### Nitrogen-doped crystals that contain carbon: change in volume per atom and density of states near the Fermi level

Below are the change in volume per atom and density of states near the Fermi level for 7 nitrogen-doped crystals that contain carbon. All values were calculated with PBEsol using the unnamed plane-wave code.

| crystal | crystal structure | defect | change in volume (%) | DOS within 0.4 eV of the Fermi level (states/eV per atom) |
|---|---|---|---|---|
| Sc2C | CdI2 type | N-doped, cell of 27 atoms | -1.34 | 0.8 |
| NbC | rock salt | N-doped, cell of 54 atoms | -0.12 | 0.4 |
| TaNbC2 | R-3m | N-doped, cell of 28 atoms | -0.20 | 0.3 |
| ThB2C | R-3m | N-doped, cell of 24 atoms | -1.25 | 0.3 |
| ZrHfCO | R3m | N-doped, cell of 28 atoms | -0.14 | 0.3 |
| Hf2TiC3 | I4/mmm | N-doped, cell of 30 atoms | -0.35 | 0.2 |
| Ga2CO | R3m | N-doped, cell of 28 atoms | -0.73 | 0.1 |

The density of states near the Fermi level and the change in volume per atom show no clear relation in this table. For the change in volume per atom, the extremes are N-doped NbC at -0.12 % and N-doped Sc2C at -1.34 %.